# Computed density and mean nearest-neighbour distance of crystals that contain vanadium

The density and mean nearest-neighbour distance in the following table were computed in UPET 0.3.1 with PET-MAD-S 1.6, for 20 crystals that contain vanadium. The mean atomic mass is given by the formula alone, so it is not a calculated result.

```
crystal	density (g/cm³)	mean nearest-neighbour distance (Å)	mean atomic mass (u)
V2O3 (R-3m)	2.707	1.7619	29.98
V2O5 (I4/mmm)	2.838	1.7775	25.98
V2O5 (Pmmn)	3.341	1.6871	25.98
V2ZnO6 (C2/m)	4.423	1.7384	29.25
TiVS2 (Pmc2_1)	4.670	2.3646	40.73
TiVSi2 (Immm)	4.730	2.5479	38.74
V5S4 (I4/m)	5.030	2.3500	42.55
VC (NiAs type)	5.715	2.1005	31.48
NbV2CN2 (Pm)	6.270	1.9644	39.14
ZrV2N3 (P-3m1)	6.565	2.1239	39.19
NbV2Mo2C5 (I4/mmm)	7.358	2.0914	44.67
TiVMo2N4 (P-6m2)	7.541	2.1217	43.34
VGe2 (I4/mmm)	7.590	2.6464	65.40
VMoN2 (P6_3/mmc)	7.754	2.1123	43.73
Zr3VRu3Si2 (P-62m)	7.776	2.5988	76.00
V3Ru (Cmcm)	7.963	2.5301	63.47
V6BiSb (P-6m2)	8.303	2.5813	79.55
HfV2H4 (I4_1/a)	8.499	1.8236	40.63
V2W3N5 (P-6m2)	12.592	2.1296	72.34
Ta4VWC6 (P3m1)	13.429	2.1854	85.89
```

There is a general tendency for the mean atomic mass and the mean nearest-neighbour distance to rise together, though not in every case. Compare NbV2Mo2C5 and TiVSi2: the mean atomic mass is higher for NbV2Mo2C5 (44.67 u, against 38.74 u), but the mean nearest-neighbour distance is smaller (2.0914 Å, against 2.5479 Å).

A further case is Ta4VWC6 compared with VGe2. Their mean atomic mass values are 85.89 u and 65.40 u, so the higher mean atomic mass belongs to Ta4VWC6, while their mean nearest-neighbour distance values are 2.1854 Å and 2.6464 Å, which means the mean nearest-neighbour distance of Ta4VWC6 is smaller. TiVSi2 and NbV2CN2 are a useful pair here: almost the same mean atomic mass (38.74 u versus 39.14 u), but a clearly different mean nearest-neighbour distance (2.5479 Å versus 1.9644 Å). VGe2 has the largest mean nearest-neighbour distance in the table, 2.6464 Å, and V2O5 (Pmmn) the smallest, 1.6871 Å.